A computational survey of interlayer binding energy, density of states near the Fermi level and layer spacing in sheets that contain tellurium

The table lists the interlayer binding energy, density of states near the Fermi level and layer spacing of 7 sheets that contain tellurium, calculated at the PBE+D3(BJ) level with VASP.

```
crystal                              form  binding energy of the two layers (J/m²)  DOS within 0.2 eV of the Fermi level (states/eV per atom)  layer spacing (Å)
In2Te3               parallel, Te over Te                                    0.240                                                        0.4            10.7666
SiTe2             turned 180°, Te over Te                                    0.263                                                        0.5             7.2254
SnTeSe               parallel, Te over Se                                    0.233                                                        0.4             7.1125
ZrTeSe               parallel, Se over Te                                    0.300                                                        0.3             7.0153
ZrTe2    turned 180°, Te over a deeper Te                                    0.474                                                        0.3             6.7750
TiTe2                parallel, Te over Ti                                    0.507                                                        0.5             6.7696
HfTeS                  parallel, S over S                                    0.414                                                        0.2             6.2677
```

In general, the layer spacing is smaller where the interlayer binding energy is higher, although the relation is not strict. A counterexample is given by In2Te3 and SnTeSe. With an interlayer binding energy of 0.240 J/m², In2Te3 exceeds SnTeSe (0.233 J/m²) in this respect, but its layer spacing, 10.7666 Å, is larger than the 7.1125 Å found for SnTeSe.